**Crystals of four elements and their calculated Debye temperature and elastic constant C13**

Let's start with the table. It holds the Debye temperature and elastic constant C13 of 14 crystals of four elements, all computed with PET-OMat-S in UPET 0.3.1.

```
crystal      structure  elastic Debye temperature (K)  C13 (GPa)
AlRhRuMo          P4mm                          466.7     188.80
Ti2CrWC4          R-3m                          685.0     160.58
TiNbCoRu          P4mm                          398.5     153.32
TiNb3Al2Ru6      P-3m1                          450.6     150.38
Ti2VCN2         I4/mmm                          877.4     130.83
MnFe7CoNi5        P4mm                          456.9     113.24
AlNi2SbO6           R3                          644.6     106.73
Ba2TaAlO6       P4/mmm                          518.8     104.41
ScGaIn3N5          R3m                          414.8      74.77
CuAuSnBi          P3m1                          142.4      54.24
Cu2HgGeTe4       I-42m                          183.1      37.89
LiLu2ZnIn2       P-6m2                          223.3      37.79
Li2BeSnS4          I-4                          335.7      36.93
Zn2HgTe2Se        P3m1                          137.9      27.33
```

As a rough pattern, crystals with a higher Debye temperature also tend to have a higher elastic constant C13, though not every pair follows it. Not every pair fits. For Ba2TaAlO6 the Debye temperature is 518.8 K and for TiNbCoRu it is 398.5 K, so Ba2TaAlO6 is ahead there. Its elastic constant C13, however, is lower: 104.41 GPa for Ba2TaAlO6, 153.32 GPa for TiNbCoRu.